## Density of states near the Fermi level and volume per atom across a set of crystals of two elements

The table lists the density of states near the Fermi level and volume per atom of 19 crystals of two elements, all calculated with rev-vdW-DF2 in Quantum ESPRESSO.

```
crystal	structure	DOS within 0.2 eV of the Fermi level (states/eV per atom)	volume per atom (Å³)
InAg3	Cu3Au type	0.30	18.4
BS	wurtzite	0.34	11.8
Se2C	CdI2 type	0.61	16.6
CoTe2	CdI2 type	0.53	22.6
Ge3C	Imm2	0.09	17.2
RuS2	P6_3/mmc	0.95	17.7
WSe2	CdI2 type	0.36	20.5
MoS2	CdI2 type	0.42	17.6
VSe2	CdI2 type	0.80	19.5
ZrS2	P6_3/mmc	0.25	22.4
GaTe	P6_3/mmc	0.02	30.7
HgCl2	fluorite	0.24	24.3
Ti3Sb	Pm-3n	1.67	17.4
HgS	rock salt	0.49	21.1
PtTe	R-3m	0.49	23.2
RuSe2	CdI2 type	1.30	19.4
MgGe2	rutile	0.54	25.3
CdO	rock salt	0.25	13.3
TaAs	P6_3/mmc	0.56	21.7
```

Looking at density of states near the Fermi level, the range runs from 0.02 states/eV per atom for GaTe up to 1.67 states/eV per atom for Ti3Sb. There is no clear pattern between density of states near the Fermi level and volume per atom across these crystals.